For 7 crystals of space group Cm that contain silicon, band gaps were computed using PBEsol in GPAW 26.7.0, and the results are collected below. Structures used here were first relaxed at the PBE level. Mean atomic mass follows from the chemical formula alone and is given for comparison.

| crystal | band gap (eV) | mean atomic mass (u) |
|---|---|---|
| TiSiN2O | 2.03 | 24 |
| Si5SnC6 | 1.83 | 28 |
| Si3Ge2C5 | 1.35 | 29 |
| Si3Sn2C5 | 1.00 | 38 |
| ZrHfTi2Si8 | 0.00 | 49 |
| Si7GeSn2 | 0.23 | 51 |
| Si3Pb2C5 | 0.78 | 56 |

Between ZrHfTi2Si8 (0.00 eV) and TiSiN2O (2.03 eV) lies the whole spread of band gap in this table. Broadly, where the mean atomic mass is higher, the band gap is smaller. Not every pair fits. Si3Pb2C5 has 56 u for the mean atomic mass and ZrHfTi2Si8 has 49 u, but the band gap of Si3Pb2C5 (0.78 eV) is larger than that of ZrHfTi2Si8 (0.00 eV). Each step down the group decreases the band gap, as the series shows: Si3Ge2C5 1.35 eV, Si3Sn2C5 1.00 eV, Si3Pb2C5 0.78 eV.